This section reports the minimum direct gaps of 11 crystals of space group P3m1. The values were calculated with GPAW, using PBEsol+D3. Prior to these calculations, the structures had been relaxed using PBE. The column of mean atomic mass is given for reference and follows from the formula alone.

```
crystal     minimum direct gap (eV)  mean atomic mass (u)
Mg8TeSe3S4                      1.2                 42.95
AlGa5N6                         2.0                 38.30
AlGa5P6                         1.3                 46.79
MgZnO2                          1.5                 30.42
AlGa5As6                        0.3                 68.76
Mg2CdAsP                        0.5                 53.38
GaAlSb2                         0.2                 85.06
Zn2CdTe3                        0.6                104.33
MgSiN2                          1.5                 20.10
MgZn7S8                         2.0                 46.15
Si4SnC5                         2.2                 29.11
```

The minimum direct gaps range from 0.2 eV for GaAlSb2 to 2.2 eV for Si4SnC5. The mean atomic masses roughly run against the minimum direct gaps, with the lower mean atomic masses found mostly among the crystals of larger minimum direct gap. A counterexample is AlGa5N6, whose minimum direct gap (2.0 eV) is larger than that of MgSiN2 (1.5 eV) but whose mean atomic mass (38.30 u) is higher than the value for MgSiN2 (20.10 u).